The table lists the elastic constant C12 and minimum direct gap of 11 crystals of space group P3m1, calculated with PBE in VASP 6.6.1.

```
crystal     C12 (GPa)  minimum direct gap (eV)
Ga3AsP2         38.89                      0.9
Ga5InAs3P3      37.56                      0.5
MgZn2Te2Se      28.62                      0.5
Zn2TeSe         34.83                      0.4
RbKGeF6         15.74                      5.8
MgCd3Se4        37.49                      0.9
ScCuTe2         40.69                      0.7
Ba2SrTi3O9      67.56                      2.6
K2Sn2SbP        14.37                      0.2
SiSnP2          24.60                      1.3
TiHgN2         108.44                      1.1
```

No clear trend connects the minimum direct gap with the elastic constant C12 here. RbKGeF6 has the largest minimum direct gap, at 5.8 eV. K2Sn2SbP has the smallest, at 0.2 eV.